The table lists maximum zone-centre phonon frequency without LO shift, lattice parameter a and minimum direct gap for 14 crystals of space group Fm-3m that contain fluorine, calculated with r2SCAN in the unnamed code.

| crystal | max. phonon at Γ, no LO shift (cm⁻¹) | a (Å) | minimum direct gap (eV) |
|---|---|---|---|
| CaZrF6 | 629.2 | 8.533 | 7.70 |
| Cs2LiLaF6 | 438.9 | 8.977 | 7.42 |
| CaTiF6 | 654.6 | 8.241 | 5.39 |
| Cs2GeF6 | 598.6 | 8.984 | 7.37 |
| Cs2ZrF6 | 574.7 | 9.237 | 7.89 |
| Tl2SiF6 | 714.1 | 8.442 | 5.37 |
| SnF3 | 566.0 | 8.702 | 3.91 |
| CaSnF6 | 629.6 | 8.427 | 6.67 |
| Cs3AlF6 | 565.1 | 9.265 | 7.39 |
| GeF3 | 629.2 | 8.053 | 4.89 |
| Cs2SnF6 | 558.6 | 9.167 | 6.78 |
| Cs2YAgF6 | 494.9 | 9.222 | 4.12 |
| PbF3 | 506.2 | 8.996 | 3.02 |
| In2SiF6 | 710.9 | 8.438 | 4.08 |

Crystals with a larger lattice parameter a mostly have a lower maximum zone-centre phonon frequency without LO shift. The tendency does not hold for Cs2ZrF6 and Cs2LiLaF6. Despite a larger lattice parameter a (9.237 Å against 8.977 Å), Cs2ZrF6 has a higher maximum zone-centre phonon frequency without LO shift, 574.7 cm⁻¹ against 438.9 cm⁻¹. The series GeF3 8.053 Å, SnF3 8.702 Å, PbF3 8.996 Å shows lattice parameter a increasing at every step down the group.